Results for crystals that contain germanium: band gaps

Calculated values of band gaps follow for 17 crystals that contain germanium. Method: HSE06. Program: VASP. Before these calculations, each structure was relaxed using PBE. Unlike the other columns, mean atomic mass follows from the formula alone.

| crystal | mean atomic mass (u) | band gap (eV) |
|---|---|---|
| GeSb2Se4 (I-4m2) | 90.29 | 0.00 |
| GeSn2Te2Se (P-3m1) | 107.37 | 0.26 |
| Si3GeSn2 (P3m1) | 65.72 | 0.29 |
| Si6Ge5Sn (Cm) | 54.20 | 0.91 |
| ZnGeSnO4 (Pmma) | 45.82 | 0.91 |
| Si7Ge (P-43m) | 33.65 | 1.00 |
| GeSiC2 (R3m) | 31.18 | 1.12 |
| Ge3Sn3N8 (R3) | 49.01 | 1.66 |
| GeSn3O8 (Cmmm) | 46.40 | 2.26 |
| Si4GeC5 (Cm) | 24.50 | 2.29 |
| TiGeO4 (P-4m2) | 30.75 | 3.52 |
| Zr2HfGeO8 (Imm2) | 46.80 | 3.73 |
| Zr2GeSnO8 (I-42m) | 41.81 | 3.85 |
| SiGeO4 (P2_1/c) | 27.45 | 4.52 |
| SiGeSnO6 (P2) | 35.05 | 4.53 |
| Mg2TiGeO6 (R3) | 26.51 | 4.83 |
| Mg2HfGeO6 (R3) | 39.57 | 5.48 |

On the whole, the band gap is smaller where the mean atomic mass is higher. Mg2HfGeO6 goes against this. Its mean atomic mass is higher than that of Si4GeC5 (39.57 u against 24.50 u), yet its band gap is larger (5.48 eV against 2.29 eV). GeSiC2 and TiGeO4 have nearly the same mean atomic mass (31.18 u and 30.75 u) but clearly different band gap: 1.12 eV against 3.52 eV.